**Computed change in volume per atom and distance to the site's neighbours of cadmium-doped crystals that contain nitrogen**

The values in the table were obtained from LDA calculations in VASP 6.6.1 and cover the change in volume per atom and distance to the site's neighbours of 8 cadmium-doped crystals that contain nitrogen.

| crystal | crystal structure | defect | change in volume (%) | mean distance to neighbours (Å) |
|---|---|---|---|---|
| GaIn2N3 | P3m1 | Cd-doped, cell of 36 atoms | 1.53 | 2.251 |
| AlN | wurtzite | Cd-doped, cell of 36 atoms | 2.51 | 2.146 |
| In5BN6 | P31m | Cd-doped, cell of 36 atoms | 0.13 | 2.281 |
| Nb3Ga3N8 | P-6 | Cd-doped, cell of 28 atoms | 2.34 | 2.148 |
| Al5GaPN5 | P3m1 | Cd-doped, cell of 36 atoms | 2.22 | 2.194 |
| GaIn3N4 | Pm | Cd-doped, cell of 32 atoms | 1.98 | 2.226 |
| Sc2VN3 | P-3m1 | Cd-doped, cell of 24 atoms | 4.13 | 2.244 |
| YScAlN3 | P3m1 | Cd-doped, cell of 24 atoms | -1.09 | 2.373 |

Of the crystals in the table, Cd-doped YScAlN3 had the largest distance to the site's neighbours, at 2.373 Å, and Cd-doped AlN the smallest distance to the site's neighbours, at 2.146 Å. On the whole, the change in volume per atom was smaller where the distance to the site's neighbours was larger, although the tendency was not strict. Comparing Cd-doped Sc2VN3 with Cd-doped Nb3Ga3N8 went against the tendency: the distance to the site's neighbours of Cd-doped Sc2VN3 was larger (2.244 Å against 2.148 Å), yet its change in volume per atom was larger (4.13 % against 2.34 %). Cd-doped GaIn2N3 and Cd-doped Sc2VN3 had nearly the same distance to the site's neighbours (2.251 Å and 2.244 Å) but a clearly different change in volume per atom: 1.53 % against 4.13 %.